**Calculated degree of spin polarisation near the Fermi level and maximum atomic spin moment of crystals of two elements**

For 8 crystals of two elements, the degree of spin polarisation near the Fermi level and maximum atomic spin moment were calculated in VASP at the v2-sregTM level and are listed in the table. Before these calculations, all structures had been relaxed with r2SCAN. The column for mean atomic mass is taken from the formula of each crystal rather than calculated.

```
crystal,mean atomic mass (u),degree of spin polarisation (%),max. spin moment of an atom (μB)
Ni2Rh7 (P-31m),93,7,0.7
Ti2Cu3 (I4/mmm),57,17,0.4
NiPt (P4/mmm),127,55,0.8
MnGa4 (Im-3m),67,57,0.9
Fe7Ni2 (P-31m),56,64,2.7
Co7Ni2 (P-31m),59,71,1.8
Fe3Pt (Cu3Au type),91,72,2.8
VO2 (rutile),28,100,1.1
```

Sorting by maximum atomic spin moment roughly sorts by degree of spin polarisation near the Fermi level too: a larger maximum atomic spin moment mostly goes with a higher degree of spin polarisation near the Fermi level. Compare Fe7Ni2 and VO2: the maximum atomic spin moment of Fe7Ni2 is larger (2.7 μB against 1.1 μB), while its degree of spin polarisation near the Fermi level of 64 % is lower than the 100 % of VO2. At the two ends of the maximum atomic spin moment range are Fe3Pt, with 2.8 μB, and Ti2Cu3, with 0.4 μB.